## Calculated distance to the site's neighbours, maximum atomic spin moment and change in volume per atom for point defects in crystals that contain niobium

The table below gives the distance to the site's neighbours, maximum atomic spin moment and change in volume per atom of 6 point defects in crystals that contain niobium, calculated with r2SCAN in VASP.

| crystal | crystal structure | defect | mean distance to neighbours (Å) | max. spin moment of an atom (μB) | change in volume (%) |
|---|---|---|---|---|---|
| NbAsO5 | P4/nmm | Mo-doped, cell of 28 atoms | 1.79 | 0.522 | 1.89 |
| TaNb2VO10 | Amm2 | 25% Ti | 1.90 | 0.243 | 0.84 |
| YNbO4 | P2/c | W-doped, cell of 24 atoms | 1.91 | 0.723 | 0.05 |
| NbCrO4 | I-4m2 | 12.5% N | 1.93 | 2.544 | −0.87 |
| Ta2NbSbO10 | Cm | 5% N | 2.00 | 0.573 | −0.39 |
| LaNbO4 | C2/c | Ca-doped, cell of 24 atoms | 2.48 | 0.109 | −1.78 |

There is a general tendency for the distance to the site's neighbours to be smaller where the change in volume per atom is larger, although the pattern is not strict. One departure from the trend involves Ta2NbSbO10 with 5% N and NbCrO4 with 12.5% N. The change in volume per atom is −0.39 % for Ta2NbSbO10 with 5% N and −0.87 % for NbCrO4 with 12.5% N, whereas the distance to the site's neighbours is 2.00 Å and 1.93 Å respectively, so the distance to the site's neighbours of Ta2NbSbO10 with 5% N is larger despite its larger change in volume per atom. Of the crystals listed, Ca-doped LaNbO4 has the largest distance to the site's neighbours, at 2.48 Å, and Mo-doped NbAsO5 the smallest distance to the site's neighbours, at 1.79 Å.